**Crystals of space group R32: densities**

Using the unnamed code at the PBE level, the densities were obtained for 9 crystals of space group R32. They are listed below. The mean atomic mass is fixed by the formula and is not an output of the calculations. Bear in mind that PBE usually overestimates volumes slightly, and the densities are correspondingly a little low.

| crystal | mean atomic mass (u) | density (g/cm³) |
|---|---|---|
| LiF | 13 | 1.8 |
| ZrC3 | 32 | 4.7 |
| Ca3MgN2 | 29 | 2.4 |
| SiC5 | 15 | 1.8 |
| Ca3ScN2 | 32 | 1.5 |
| LuSi2Ge3 | 75 | 5.9 |
| Zr3S2 | 68 | 5.6 |
| Nb | 93 | 7.3 |
| Y | 89 | 3.8 |

The density ranges from 1.5 g/cm³ for Ca3ScN2 to 7.3 g/cm³ for Nb. Crystals with a higher mean atomic mass mostly have a higher density as well. Compare Y with Zr3S2: the mean atomic mass is 89 u and 68 u respectively, so Y has the higher mean atomic mass, yet its density is lower (3.8 g/cm³ against 5.6 g/cm³). Although the atoms of Y are heavier, it is the less dense of the two because they take up more room: 38.36 Å³ per atom against 20.21 Å³ for Zr3S2.